Effective hole mass and band gap for a set of crystals of three elements

Listed are 7 crystals of three elements and their effective hole mass and band gap. The calculations used revPBE and were carried out in SIESTA. The structures come from an earlier relaxation with PBEsol.

```
crystal             hole mass (mₑ)  band gap (eV)
Sc3In2N5 (I4/mmm)             0.55          0.511
Zr3TiO8 (Pmm2)                1.62          2.700
NaCaI3 (Pnma)                 1.14          3.678
Ti3GeO8 (Cm)                  2.18          2.425
Al5GaN6 (P3m1)                0.77          3.654
MgTa2O6 (P4_2/mnm)            1.94          2.894
RbCaI3 (Pnma)                 0.78          3.658
```

Sorted by effective hole mass, the crystals show no orderly pattern in their band gaps. The band gap ranges from 0.511 eV for Sc3In2N5 to 3.678 eV for NaCaI3.